Below are 12 crystals that contain silicon. We calculated their bulk modulus, formation energy and Young's modulus with MACE-MPA-0, using MACE.

<table>
<tr><th>crystal</th><th>bulk modulus (GPa)</th><th>formation energy (eV/atom)</th><th>Young's modulus (GPa)</th></tr>
<tr><td>Si3Ge2O10 (C2)</td><td>15.8</td><td>−2.48</td><td>25.15</td></tr>
<tr><td>PdPt3SiGe (Pmma)</td><td>181.8</td><td>−0.42</td><td>56.59</td></tr>
<tr><td>ZnSiSbP (I2_12_12_1)</td><td>65.2</td><td>−0.09</td><td>67.42</td></tr>
<tr><td>Hf3PtSi4 (Pm)</td><td>121.3</td><td>−0.62</td><td>74.53</td></tr>
<tr><td>Ca6AuSiN2 (Fm-3m)</td><td>55.6</td><td>−0.75</td><td>86.03</td></tr>
<tr><td>Si11Ge2SnC2 (Cm)</td><td>68.2</td><td>0.24</td><td>86.93</td></tr>
<tr><td>Co3RuSi8 (Cmmm)</td><td>173.1</td><td>−0.42</td><td>99.69</td></tr>
<tr><td>CoCuSiGe (Pm)</td><td>124.2</td><td>−0.16</td><td>130.98</td></tr>
<tr><td>Si3GeSn2N8 (Cc)</td><td>155.4</td><td>−0.50</td><td>175.55</td></tr>
<tr><td>TiVSi4 (Amm2)</td><td>126.0</td><td>−0.44</td><td>216.37</td></tr>
<tr><td>ZrNbSi2 (Pm)</td><td>169.6</td><td>−0.75</td><td>246.02</td></tr>
<tr><td>VSi4C5 (R3m)</td><td>193.2</td><td>−0.17</td><td>272.09</td></tr>
</table>

Si11Ge2SnC2 has the highest formation energy in the table, with 0.24 eV/atom. Si3Ge2O10 has the lowest formation energy, with −2.48 eV/atom. Plot bulk modulus against formation energy for these crystals. The points show no clear pattern.